## Bulk modulus, elastic constant C44 and effective hole mass of crystals that contain gallium

For 11 crystals that contain gallium, the table gives the bulk modulus, elastic constant C44 and effective hole mass as calculated with r2SCAN in the unnamed code.

\begin{tabular}{lrrr}
\hline
crystal & bulk modulus (GPa) & C44 (GPa) & hole mass (mₑ) \\
\hline
AlGa2AsP2 (P3m1) & 83.54 & 46.2 & 0.22 \\
GaInO3 (P6\_3/mmc) & 197.76 & 101.7 & 1.60 \\
ScAl2GaN4 (P4/mmm) & 240.56 & 240.3 & 0.36 \\
AlGaInP3 (P3m1) & 80.56 & 40.2 & 0.27 \\
ScAlGa2O6 (R3) & 218.75 & 93.1 & 1.90 \\
LiGa3As2Se2 (P-4m2) & 52.50 & 29.4 & 0.29 \\
ZnGa2SiAs4 (I-42m) & 74.50 & 62.0 & 0.19 \\
GaN (wurtzite) & 196.98 & 98.0 & 0.43 \\
AlGaBN3 (P3m1) & 232.33 & 110.0 & 0.57 \\
AgGaS2 (P3m1) & 81.80 & 15.0 & 0.56 \\
GaN (zinc blende) & 196.65 & 161.4 & 0.38 \\
\hline
\end{tabular}

The bulk modulus and the elastic constant C44 follow a common tendency, with a higher bulk modulus generally going with a higher elastic constant C44. Compared with GaN (zinc blende), ScAlGa2O6 has a higher bulk modulus (218.75 GPa against 196.65 GPa) but a lower elastic constant C44 (93.1 GPa against 161.4 GPa), contrary to the trend. For the 4 crystals that contain nitrogen, we find a mean elastic constant C44 of 152.4 GPa. The remaining crystals average 55.4 GPa.